This table holds calculated density of states near the Fermi level and Fermi velocity for 17 crystals of two elements. The method is r2SCAN, and the program is GPAW.

| crystal | DOS within 0.2 eV of the Fermi level (states/eV per atom) | mean Fermi velocity (×10⁵ m/s) |
|---|---|---|
| ZrTi2 (P-6m2) | 1.038 | 2.4 |
| FeRu (CsCl type) | 1.068 | 3.2 |
| NbHg (Pmma) | 0.778 | 3.5 |
| LaI (NiAs type) | 0.471 | 3.8 |
| GaMo (Cmcm) | 0.741 | 3.8 |
| CoP (WC type) | 0.702 | 4.0 |
| PdSe (wurtzite) | 0.856 | 4.8 |
| ZrCu (P4/nmm) | 0.567 | 5.0 |
| TaRu (P4/mmm) | 0.932 | 5.1 |
| ReMo3 (P4/mmm) | 0.803 | 5.5 |
| PtGe2 (P6/mmm) | 0.668 | 6.3 |
| NiGe (CsCl type) | 0.439 | 7.2 |
| AlIr (R-3m) | 0.486 | 7.4 |
| PdH (rock salt) | 0.228 | 7.9 |
| InAs (rock salt) | 0.535 | 8.0 |
| BaC2 (P6/mmm) | 0.267 | 8.3 |
| AgAu (WC type) | 0.274 | 13.7 |

The Fermi velocity ranges from 2.4 ×10⁵ m/s for ZrTi2 up to 13.7 ×10⁵ m/s for AgAu. Crystals with a higher density of states near the Fermi level mostly have a lower Fermi velocity. LaI and ReMo3 are one counterexample. The density of states near the Fermi level of ReMo3 (0.803 states/eV per atom) is higher than that of LaI (0.471 states/eV per atom), but the Fermi velocity of ReMo3 (5.5 ×10⁵ m/s) is higher than that of LaI (3.8 ×10⁵ m/s). TaRu and GaMo also break the tendency. TaRu has the higher density of states near the Fermi level of the two, 0.932 states/eV per atom against 0.741 states/eV per atom, while its Fermi velocity of 5.1 ×10⁵ m/s is higher than the 3.8 ×10⁵ m/s of GaMo.